Table of mean nearest-neighbour distance, band gap and net spin moment per atom for sheets that contain manganese

For 9 sheets that contain manganese, the table gives the mean nearest-neighbour distance, band gap and net spin moment per atom, all calculated in GPAW at the LDA level.

| crystal | mean nearest-neighbour distance (Å) | band gap (eV) | net moment per atom (μB) |
|---|---|---|---|
| MnGe2Se4 | 2.4913 | 0.00 | 0.375 |
| MnPTe3 | 2.4835 | 0.00 | 0.310 |
| MnSnP2SeS5 | 2.1791 | 0.59 | 0.500 |
| MnGe2S4 | 2.3451 | 0.00 | 0.357 |
| MnGe2Te4 | 2.6803 | 0.00 | 0.365 |
| MnSnP2Se5S | 2.2687 | 0.46 | 0.500 |
| MnSnP2S6 | 2.1680 | 0.67 | 0.500 |
| MnSnP2Se4S2 | 2.2354 | 0.49 | 0.500 |
| MnSnP2Se6 | 2.3220 | 0.47 | 0.500 |

MnGe2Te4 comes out on top for mean nearest-neighbour distance with 2.6803 Å, while MnSnP2S6 sits at the bottom with 2.1680 Å. On the whole, a larger band gap goes along with a smaller mean nearest-neighbour distance in this table. MnSnP2Se6 doesn't follow this tendency: its band gap is larger than that of MnSnP2Se5S (0.47 eV against 0.46 eV), yet its mean nearest-neighbour distance is larger (2.3220 Å against 2.2687 Å).